Table entries give the densities for 8 crystals of two elements. These values come from PBE calculations carried out in VASP. Unlike the other columns, the mean atomic mass comes from the formula alone.

```
crystal	structure	density (g/cm³)	mean atomic mass (u)
FeSi2	P4/mmm	5.0	37.3
TiSn	rock salt	6.3	83.3
CuAu	CsCl type	14.4	130.3
Hf4Cl	Im-3m	11.2	149.9
Al3Pt	P-3m1	6.2	69.0
ReBi	zinc blende	10.9	197.6
WF3	Fm-3m	10.1	60.2
GaP2	P4/mbm	3.9	43.9
```

- The density ranges from 3.9 g/cm³ for GaP2 to 14.4 g/cm³ for CuAu.
- The table shows a tendency for the mean atomic mass to grow as the density grows.
- CuAu and ReBi run against this tendency. CuAu has the higher density (14.4 g/cm³ against 10.9 g/cm³), yet its mean atomic mass is lower (130.3 u against 197.6 u).
- Of the two, ReBi is the less dense, although its atoms are heavier. The reason is that its atoms take up more room, with a volume per atom of 30.16 Å³ against 14.99 Å³ for CuAu. Density is the mean atomic mass divided by the volume per atom. The larger volume therefore outweighs the higher mass.

Measured volumes are usually slightly smaller than those from PBE. Densities from PBE are therefore slightly too low.